This table holds the mean nearest-neighbour distance and surface energy of 9 films with (001) faces. The numbers come from PET-OMAD-S calculations run in UPET.

| crystal | crystal structure | film | mean nearest-neighbour distance (Å) | surface energy (J/m²) |
|---|---|---|---|---|
| TaNb2C3(001) | Immm | 4.8 Å | 2.16 | 3.3 |
| Ta2NbC3(001) | Immm | 14.3 Å | 2.18 | 3.5 |
| ZrN(001) | rock salt | 9.2 Å | 2.21 | 1.4 |
| HfN(001) | rock salt | 11.2 Å | 2.21 | 1.4 |
| NbV2Si6(001) | C222 | 12.8 Å | 2.48 | 2.2 |
| HfSi2(001) | Cmcm | 7.3 Å | 2.51 | 1.7 |
| RuTe2(001) | Pa-3 | 9.7 Å | 2.57 | 1.0 |
| SrSi2(001) | P4_132 | 8.2 Å | 2.63 | 0.8 |
| AlAu2(001) | I4/mmm | 13.1 Å | 2.71 | 1.4 |

Compare the mean nearest-neighbour distance and surface energy columns. Mostly, where the mean nearest-neighbour distance is larger, the surface energy is lower. Take HfSi2(001) and ZrN(001). The mean nearest-neighbour distance of HfSi2(001) is larger (2.51 Å vs. 2.21 Å), but its surface energy is higher (1.7 J/m² vs. 1.4 J/m²). This goes against the trend. Compare AlAu2(001) with RuTe2(001) as well. The mean nearest-neighbour distance is 2.71 Å for AlAu2(001) and 2.57 Å for RuTe2(001). So AlAu2(001) has the larger mean nearest-neighbour distance. But the surface energy of AlAu2(001) (1.4 J/m²) is higher than that of RuTe2(001) (1.0 J/m²). This is a further exception. Group the crystals by whether they contain niobium. The 3 that do have a mean surface energy of 3.0 J/m². Those that do not have a mean of 1.3 J/m². The surface energy spans from 0.8 J/m² for SrSi2(001) to 3.5 J/m² for Ta2NbC3(001).